The table lists the work function, mean nearest-neighbour distance and surface energy of 8 films with (100) faces, calculated with PBE in GPAW 26.7.0.

| crystal | crystal structure | film | work function (eV) | mean nearest-neighbour distance (Å) | surface energy (J/m²) |
|---|---|---|---|---|---|
| Li2Mg(100) | Cmcm | 7.3 Å | 3.33 | 2.8227 | 0.60 |
| AlGa(100) | Aem2 | 9.1 Å | 4.13 | 2.6107 | 0.61 |
| ZnCu2(100) | C2/m | 3.9 Å | 4.04 | 2.5013 | 1.25 |
| Al4CuRh(100) | I422 | 9.1 Å | 4.28 | 2.4949 | 1.45 |
| Co2NiSi6(100) | Immm | 3.8 Å | 4.70 | 2.3035 | 1.51 |
| Co3Ni2Si10(100) | C2/m | 11.0 Å | 4.89 | 2.3034 | 1.69 |
| Nb2TeC(100) | Imm2 | 4.8 Å | 4.07 | 2.2464 | 0.99 |
| FeCoB2(100) | Pmn2_1 | 7.5 Å | 5.00 | 1.9385 | 2.98 |

Of the crystals listed, Li2Mg(100) has the largest mean nearest-neighbour distance, at 2.8227 Å, and FeCoB2(100) the smallest, at 1.9385 Å. The mean nearest-neighbour distance and the surface energy tend to move in opposite directions, a larger mean nearest-neighbour distance usually being accompanied by a lower surface energy. An exception is seen for Al4CuRh(100) and Nb2TeC(100): Al4CuRh(100) has the larger mean nearest-neighbour distance of the two (2.4949 Å against 2.2464 Å), yet its surface energy is higher (1.45 J/m² against 0.99 J/m²).